**Calculated defect formation energy and maximum shift of a host atom of point defects in crystals that contain ruthenium**

The table lists the defect formation energy and maximum shift of a host atom of 9 point defects in crystals that contain ruthenium, calculated with PBE in VASP 6.6.1.

\begin{tabular}{lrrrr}
\hline
crystal & crystal structure & defect & defect formation energy (eV) & max. shift of a host atom (Å) \\
\hline
TaNb2Ru9 & P4/mmm & Ta-on-Nb antisite, cell of 24 atoms & -0.18 & 0.01 \\
RuSb2 & Pnnm & Ru-on-Sb antisite, +0.8\% biaxial strain in the (001) plane, cell of 24 atoms & 2.96 & 0.28 \\
Pt2Ru & Immm & Ru vacancy, cell of 26 atoms & 0.71 & 0.07 \\
BaRu2As2 & I4/mmm & Ba interstitial, cell of 26 atoms & 3.95 & 0.90 \\
ZnRuB4 & Pmm2 & B vacancy (site 2 of 2), cell of 23 atoms & 0.72 & 0.18 \\
RuSi & P2\_13 & Si-on-Ru antisite, cell of 32 atoms & 0.88 & 0.20 \\
Ti2TaNbRu4 & P4/mmm & Ru-on-Ta antisite, cell of 32 atoms & 0.94 & 0.17 \\
Ni3RuSi8 & Cmmm & Si vacancy (next to 2 Ni, 2 Ru and 6 Si), cell of 23 atoms & 1.14 & 0.10 \\
NiRuSi4 & P4/mmm & Si-on-Ni antisite, cell of 24 atoms & 1.79 & 0.12 \\
\hline
\end{tabular}

Crystals with a larger maximum shift of a host atom tend to have a higher defect formation energy as well. Compare the B vacancy in ZnRuB4 and the Si vacancy in Ni3RuSi8. The maximum shift of a host atom is larger for the B vacancy in ZnRuB4 (0.18 Å) than for the Si vacancy in Ni3RuSi8 (0.10 Å), while the defect formation energy is lower for the B vacancy in ZnRuB4 (0.72 eV) than for the Si vacancy in Ni3RuSi8 (1.14 eV).